## Results for films that contain lutetium: mean nearest-neighbour distance, electron affinity, surface energy and minimum direct gap

For 6 films that contain lutetium, the mean nearest-neighbour distance, electron affinity, surface energy and minimum direct gap were calculated with PBE using the unnamed code. The results are tabulated below.

| crystal | crystal structure | film | mean nearest-neighbour distance (Å) | electron affinity (eV) | surface energy (J/m²) | minimum direct gap (eV) |
|---|---|---|---|---|---|---|
| LuGaO3(11-20) | R3c | 10.8 Å | 1.9496 | 3.937 | 1.02 | 2.6 |
| NaLuSeS(110) | I4_1md | 11.9 Å | 2.6709 | 2.768 | 0.60 | 2.2 |
| Lu2Si3N4O3(100) | P-42_1m | 11.4 Å | 1.7518 | 3.287 | 2.40 | 1.4 |
| LuYSe2F2(11-20) | R-3m | 6.1 Å | 2.4560 | 2.920 | 0.72 | 2.0 |
| LuVO4(110) | I4_1/amd | 5.0 Å | 1.8000 | 4.588 | 0.70 | 3.0 |
| RbLuSO(11-20) | R3m | 5.5 Å | 2.4331 | 2.230 | 0.43 | 2.0 |

LuVO4(110) came out with the largest electron affinity (4.588 eV), while RbLuSO(11-20) had the smallest electron affinity (2.230 eV). In most cases, a crystal with a larger mean nearest-neighbour distance showed a smaller electron affinity. LuGaO3(11-20) and Lu2Si3N4O3(100) were one exception. Although LuGaO3(11-20) had the larger mean nearest-neighbour distance (1.9496 Å, against 1.7518 Å for Lu2Si3N4O3(100)), its electron affinity of 3.937 eV was larger than the 3.287 eV of Lu2Si3N4O3(100).